Calculations with PET-OMAD-S in UPET 0.3.1 supply the elastic constant C44, volume per atom and bulk modulus of the 8 crystals of space group R3m shown below.

| crystal | C44 (GPa) | volume per atom (Å³) | bulk modulus (GPa) |
|---|---|---|---|
| CdHgTeS | 10 | 29.5 | 45.88 |
| LiAlS2 | 14 | 19.4 | 43.51 |
| Zn4CdSe4S | 22 | 22.8 | 61.49 |
| AlGa2In2P5 | 32 | 22.3 | 72.48 |
| ZnGa4As4S | 32 | 22.1 | 64.92 |
| GeS | 50 | 19.5 | 50.92 |
| VWPC | 72 | 11.9 | 228.08 |
| ZrMoCN | 180 | 11.0 | 259.43 |

Crystals with a higher bulk modulus tend, on the whole, to have a higher elastic constant C44 as well. An exception is found in AlGa2In2P5 and GeS. The bulk modulus of AlGa2In2P5 is higher (72.48 GPa against 50.92 GPa), but its elastic constant C44, at 32 GPa, is lower than that of GeS, at 50 GPa. The 5 crystals that contain sulfur have a mean bulk modulus of 53.34 GPa, while the remaining crystals have a mean of 186.66 GPa.